Computed electron affinity and band gap for sheets that contain selenium

All values in the table were calculated with r2SCAN+D3(BJ)-ATM in the unnamed code and give the electron affinity and band gap of 7 sheets that contain selenium. Structural relaxation was carried out beforehand with PBE+D3(BJ).

| crystal | form | electron affinity (eV) | band gap (eV) |
|---|---|---|---|
| Sb2Se3 | 2 layers | 4.17 | 0.958 |
| GaInSe2 | 2 layers | 4.22 | 1.604 |
| BiSbTe2Se | 2 layers | 4.37 | 0.656 |
| Hf4PtSe2S8 | single layer | 5.04 | 1.089 |
| Hf3Se5S | 2 layers | 5.07 | 0.802 |
| ZrHf2Se6 | 2 layers | 5.13 | 0.661 |
| Sn3Se2S4 | single layer | 5.19 | 1.573 |

Across the table, the band gap gives no clear indication of the electron affinity. The band gap is largest for GaInSe2 (1.604 eV) and smallest for BiSbTe2Se (0.656 eV). The 3 crystals that contain hafnium have a mean band gap of 0.851 eV, the others one of 1.198 eV. With almost equal band gap (1.604 eV vs. 1.573 eV), GaInSe2 and Sn3Se2S4 still differ clearly in electron affinity (4.22 eV vs. 5.19 eV).